**The shear modulus, mean nearest-neighbour distance, longitudinal speed of sound and elastic constant C12 of crystals of space group P3m1 that contain nitrogen**

This table brings together 8 crystals of space group P3m1 that contain nitrogen and their shear modulus, mean nearest-neighbour distance, longitudinal speed of sound and elastic constant C12. The numbers come from PET-OMat-S calculations run in UPET 0.3.1.

```
crystal    shear modulus (GPa)  mean nearest-neighbour distance (Å)  longitudinal speed of sound (km/s)  C12 (GPa)
Co2IN                    25.12                                2.006                                 3.7       60.5
TaNbN                    86.11                                2.183                                 5.5      136.6
TaMoN                    77.68                                2.151                                 5.3      157.3
Ta2NbCN2                192.00                                2.231                                 6.8      162.4
TiTaCrN3                113.38                                2.112                                 6.6      166.9
ZrMo2CN2                 75.89                                2.180                                 6.8      183.1
TiNbRuN3                 84.83                                2.099                                 6.9      197.4
Ta2Mo4CN5               196.34                                2.184                                 7.3      202.9
```

As a rule of thumb, the shear modulus tends to be higher where the mean nearest-neighbour distance is larger. There are exceptions. ZrMo2CN2 goes against this: its mean nearest-neighbour distance is larger than that of TiTaCrN3 (2.180 Å against 2.112 Å), yet its shear modulus is lower (75.89 GPa against 113.38 GPa). Looking down the mean nearest-neighbour distance column, the largest value belongs to Ta2NbCN2 (2.231 Å) and the smallest to Co2IN (2.006 Å).